None of the values below were measured. The volume per atom, Debye temperature, elastic constant C12 and density of these 8 crystals that contain zinc were calculated with LDA in CP2K.

| crystal | volume per atom (Å³) | elastic Debye temperature (K) | C12 (GPa) | density (g/cm³) |
|---|---|---|---|---|
| ZnPbSe2 (R-3m) | 22.20 | 220 | 56.7 | 8.052 |
| ZnHgSeS (R3m) | 23.20 | 208 | 46.1 | 6.747 |
| ZnSnTeSe (P4/mmm) | 24.11 | 236 | 58.8 | 6.727 |
| ZnO (zinc blende) | 11.50 | 387 | 145.5 | 5.874 |
| ZnGeSb2 (I-42d) | 27.32 | 254 | 41.4 | 5.797 |
| Zn4Te3Se (P-43m) | 25.91 | 244 | 46.8 | 5.795 |
| Zn2TeSe (P-4m2) | 24.51 | 255 | 29.7 | 5.713 |
| Zn2SiGeP4 (I-4) | 18.74 | 474 | 65.0 | 3.937 |

As a rule, the volume per atom falls as the elastic constant C12 rises in this table. The tendency has exceptions, among them ZnSnTeSe and ZnPbSe2. Although the elastic constant C12 of ZnSnTeSe is higher, at 58.8 GPa against 56.7 GPa, its volume per atom is larger: 24.11 Å³ against 22.20 Å³. ZnO tops the list for elastic constant C12 with 145.5 GPa, while Zn2TeSe comes last with 29.7 GPa. Among the 5 crystals that contain selenium, the mean elastic constant C12 is 47.6 GPa. For all the others it is 84.0 GPa.